Calculated density of states near the Fermi level and change in volume per atom of tantalum-doped crystals

Using PBEsol in the unnamed code, density of states near the Fermi level and change in volume per atom were calculated for 15 tantalum-doped crystals, and the table gives the results.

```
crystal   crystal structure                      defect  DOS within 0.4 eV of the Fermi level (states/eV per atom)  change in volume (%)
Sc4InN3            P6_3/mmc  Ta-doped, cell of 48 atoms                                                      0.264                -0.708
MoN                P6_3/mmc  Ta-doped, cell of 32 atoms                                                      0.382                 0.504
Ti2SiGe              P2_1/m  Ta-doped, cell of 32 atoms                                                      0.453                 0.179
TiAl2              I4_1/amd  Ta-doped, cell of 24 atoms                                                      0.465                 0.178
TiCrC2                 R-3m  Ta-doped, cell of 28 atoms                                                      0.526                 1.335
Hf5Ge3             P6_3/mcm  Ta-doped, cell of 32 atoms                                                      0.530                -0.628
Zr5Ge3             P6_3/mcm  Ta-doped, cell of 32 atoms                                                      0.571                -0.852
ZrNi2Si2             I4/mmm  Ta-doped, cell of 25 atoms                                                      0.600                -1.347
AlRu              CsCl type  Ta-doped, cell of 32 atoms                                                      0.607                 1.572
TiIr3            Cu3Au type  Ta-doped, cell of 32 atoms                                                      0.681                 0.526
Nb4WMo3              P4/mmm  Ta-doped, cell of 32 atoms                                                      0.732                 0.426
Nb3Ir                 Pm-3n  Ta-doped, cell of 32 atoms                                                      0.755                 0.010
Ti6Ga2C              P4/mmm  Ta-doped, cell of 36 atoms                                                      0.989                 0.180
Co                      hcp  Ta-doped, cell of 36 atoms                                                      0.999                 1.486
Nb3In                 Pm-3n  Ta-doped, cell of 32 atoms                                                      1.288                 0.021
```

- At the top of the range, Ta-doped Nb3In reaches a density of states near the Fermi level of 1.288 states/eV per atom. At the bottom stands Ta-doped Sc4InN3 with 0.264 states/eV per atom.
- Across the table, the change in volume per atom and the density of states near the Fermi level vary without a clear connection.
- Ta-doped TiAl2 and Ta-doped Ti6Ga2C have nearly the same change in volume per atom, 0.178 % and 0.180 %, yet clearly different values of density of states near the Fermi level: 0.465 states/eV per atom and 0.989 states/eV per atom.